We calculate the formation energy, volume per atom and effective hole mass of 8 crystals that contain gold with PBEsol, using VASP 6.6.1, and collect the values in the table below. The mean atomic mass column derives from the formula of each crystal, not from the calculations.

```
crystal       structure  formation energy (eV/atom)  mean atomic mass (u)  volume per atom (Å³)  hole mass (mₑ)
Al4Ag3AuO8         Imm2                      −2.048                    47                 10.98             0.5
Na3AuO            Pm-3m                      −0.779                    56                 18.82             0.6
CrAuO2             C2/m                      −1.319                    70                 11.58             0.7
Rb2Ti2Au2PN3       Fmm2                      −0.462                    73                 23.57             0.5
Rb4KNaAu2O2      P4/mmm                      −0.670                    83                 29.59             1.4
Au3SbS3             R3c                      −0.125                   116                 21.24             0.4
ZrCdAu6SeS5          P1                      −0.279                   116                 23.26             1.5
Cu2AuI3            P3m1                      −0.188                   117                 28.12             0.3
```

Ranking the crystals by mean atomic mass and by formation energy gives broadly similar orders, with a higher mean atomic mass usually meaning a higher formation energy. The tendency does not hold between CrAuO2 and Na3AuO: the mean atomic mass is 70 u for CrAuO2 and 56 u for Na3AuO, but the formation energy is −1.319 eV/atom for CrAuO2 and −0.779 eV/atom for Na3AuO, so CrAuO2 has the lower formation energy. Averaged over the 4 crystals that contain oxygen, the formation energy is −1.204 eV/atom, compared with −0.264 eV/atom for the rest. The formation energy ranges from −2.048 eV/atom for Al4Ag3AuO8 to −0.125 eV/atom for Au3SbS3.

These results do not establish that every crystal listed can be synthesised. Some are known only as calculated structures.